### Computed elastic constant C33 and bulk modulus for selected crystals of four elements

For this exercise, the elastic constant C33 and bulk modulus of 9 crystals of four elements were calculated with PET-OMAD-S, using UPET, and collected in the table below.

```
crystal       structure  C33 (GPa)  bulk modulus (GPa)
ScTiCN              R3m     433.43              214.07
Zn2GePbO6            R3     226.26              170.12
VBi2PO8             I-4     179.48              136.62
AuPdSnSb           P3m1     170.01               98.63
Zn3Be2Te3Se2        R3m     117.14               57.44
Ge3SnSe2S6         R-3m     100.82               48.48
Al2InSbAs2        I-4m2      82.01               56.56
SnPbSeS            P3m1      49.18               30.27
Ge4SnTe2Se3         R3m      43.21               41.14
```

At one end of the range stood ScTiCN, with a bulk modulus of 214.07 GPa, the highest bulk modulus in the table. At the other end stood SnPbSeS, with 30.27 GPa. As a rule, though not without exceptions, the crystals with the higher elastic constant C33 were also those with the higher bulk modulus. One exception was Ge3SnSe2S6. Its elastic constant C33 of 100.82 GPa was higher than the 82.01 GPa of Al2InSbAs2, but its bulk modulus of 48.48 GPa was lower than the 56.56 GPa of Al2InSbAs2. For the 4 entries that contain selenium, the mean bulk modulus came to 44.33 GPa, whereas the other entries gave 135.20 GPa.